Calculated values of density, refractive index and effective hole mass for 8 crystals that contain zinc follow. Method: PBE. Program: VASP. Mean atomic mass is derived from composition and is not a calculated result.

```
crystal     structure  density (g/cm³)  long-wavelength refractive index  mean atomic mass (u)  hole mass (mₑ)
Mg3ZnTe4        P-43m             4.05                               2.5                    81           0.347
MgZn3Se4        P-43m             4.56                               2.6                    67           0.284
MgZnSe2        P6_3mc             4.07                               2.4                    62           0.342
Zn2CdS3        Cmc2_1             4.27                               2.4                    57           0.407
Mg2Zn2SeS3       P3m1             3.28                               2.3                    44           0.433
Mg3Zn2CdS6       P3m1             3.12                               2.2                    42           0.641
MgZn2GeO4        P3m1             4.54                               2.3                    36           2.667
Mg7ZnO8          P2/m             3.91                               1.8                    23           2.507
```

The highest refractive index belongs to MgZn3Se4 (2.6), the lowest refractive index to Mg7ZnO8 (1.8). The refractive index mostly follows the mean atomic mass, being higher in crystals whose mean atomic mass is higher. Mg3ZnTe4 and MgZn3Se4 run against the tendency. Mg3ZnTe4 has the higher mean atomic mass, 81 u against 67 u, yet the lower refractive index, 2.5 against 2.6.